The volume per atom and density of elemental crystals

Calculations with EAM in LAMMPS 22 Jul 2025 provided the volume per atom and density of 15 elemental crystals, which are listed in the table below.

```
crystal        volume per atom (Å³)  density (g/cm³)
Ni (fcc)                     10.900            8.941
Co (hcp)                     11.141            8.784
Co (fcc)                     11.172            8.760
Co (P6_3/mmc)                11.231            8.713
Cu (R-3m)                    11.788            8.951
Cu (I4/mmm)                  11.822            8.926
Ru (Fmm2)                    13.408           12.517
Pt (P6_3/mmc)                15.150           21.383
Pd (Fd-3m)                   15.536           11.374
Al (hcp)                     17.016            2.633
Ag (fcc)                     17.102           10.473
Ti (hcp)                     17.671            4.498
Ta (P4_2/mnm)                18.247           16.467
Nb (Fd-3m)                   19.346            7.974
Mg (R-3m)                    22.749            1.774
```

With 21.383 g/cm³, the density of Pt is the highest in the table. That of Mg, 1.774 g/cm³, is the lowest. The values in the table reveal no clear connection between density and volume per atom. Density in g/cm³ is obtained as 1.6605 times the mean atomic mass in u divided by the volume per atom in Å³.